Computed Young's modulus and basal-plane lattice thermal conductivity at 300 K: crystals of space group I-4m2

Below are Young's modulus and basal-plane lattice thermal conductivity at 300 K of 9 crystals of space group I-4m2, all computed with PBEsol using VASP.

| crystal | Young's modulus (GPa) | basal-plane lattice thermal conductivity at 300 K (W/(m K)) |
|---|---|---|
| MgZn2Se3 | 60.12 | 13.4 |
| Mg2Zn3SeS4 | 61.54 | 13.6 |
| In2CuAsS2 | 66.57 | 7.1 |
| Ga2InAsP2 | 104.81 | 33.6 |
| Al2InP2N | 114.92 | 17.5 |
| AlB2Sb3 | 127.29 | 50.9 |
| GaB2SbAs2 | 174.73 | 66.6 |
| TiSiO4 | 246.56 | 24.0 |
| AlGa2N3 | 277.42 | 130.5 |

Where the basal-plane lattice thermal conductivity at 300 K is higher, the Young's modulus is usually higher too. An exception: AlB2Sb3 has the higher basal-plane lattice thermal conductivity at 300 K (50.9 W/(m K) against 24.0 W/(m K) for TiSiO4) but a lower Young's modulus (127.29 GPa against 246.56 GPa). For the 3 entries that contain gallium, the mean basal-plane lattice thermal conductivity at 300 K comes to 76.9 W/(m K), compared with 21.1 W/(m K) for the rest.